**Results for crystals that contain nitrogen: bulk modulus and volume per atom**

Scope: 16 crystals that contain nitrogen. Quantities: bulk modulus and volume per atom. All were calculated with PET-OMat-S in UPET 0.3.1. Not every crystal here is known to be possible to make. Some exist only on paper. Calculations of this kind do not settle that.

```
crystal     structure  bulk modulus (GPa)  volume per atom (Å³)
La4Ga2N5         C2/m               90.05                  18.0
Zr3Hf3C2N2         Pm              168.04                  14.8
GeSn5N8           I-4               89.95                  14.7
Y3Al3In2N8         Pm              129.56                  14.4
Zr5SiN8           I-4              110.85                  13.7
GeSn5N8          R-3m              160.94                  13.1
Y2AlN3           Immm              162.13                  12.9
Al3Ga3AsN5         Cm              142.36                  12.8
V3Al3N8           P-6              163.01                  12.6
Zr4TiN5          C2/m              232.57                  11.7
ZrHf2TaN4        Cmmm              270.95                  11.5
ZrHfRuN3       P2_1/m              232.34                  11.5
Zr3VN4           Cmmm              234.09                  11.4
NbMoN2            P-6              295.63                  11.3
ZrTi2WN4         P2/m              275.82                  10.4
WMoN2            Pnnm              349.75                  10.1
```

The bulk modulus of WMoN2 is the highest in the set (349.75 GPa). The bulk modulus of GeSn5N8 (I-4) is the lowest (89.95 GPa). In most cases, a larger volume per atom goes with a lower bulk modulus. Zr3Hf3C2N2 and Al3Ga3AsN5 go against this. Zr3Hf3C2N2 has the larger volume per atom (14.8 Å³ against 12.8 Å³), yet its bulk modulus is higher: 168.04 GPa against 142.36 GPa.